Crystals that contain sulfur: band gaps

This table lists the band gaps of 13 crystals that contain sulfur, which I calculated with G0W0@r2SCAN in VASP. Before these calculations, the crystal structures were relaxed with HSE06+D3. The mean atomic mass is not a result of the calculations. It follows directly from each formula.

```
crystal,structure,mean atomic mass (u),band gap (eV)
SO2,Aea2,21.35,7.034
CS2,rutile,25.38,6.098
H2C4SN,P2_1/c,12.02,5.090
H12C11S,P-1,7.34,4.610
HC5SIO,P2_1/c,26.22,3.268
HgS,P3_221,116.33,2.784
SnS2,P6_3mc,60.94,2.508
V2Pd3S8,P-3m1,52.12,2.129
La2Te2S,R-3m,113.02,2.026
InS,R-3m,73.44,1.899
Sn4TeS7,P3m1,68.91,1.755
SbS2,C2/m,61.96,1.429
Bi2Te2S,R-3m,141.04,0.726
```

The band gap is largest for SO2, at 7.034 eV, and smallest for Bi2Te2S, at 0.726 eV. The mean atomic mass and the band gap tend to run against each other: where the mean atomic mass is higher, the band gap is mostly smaller. Compare HgS with SbS2. With 116.33 u against 61.96 u, HgS has a higher mean atomic mass, yet its band gap of 2.784 eV is larger than the 1.429 eV of SbS2.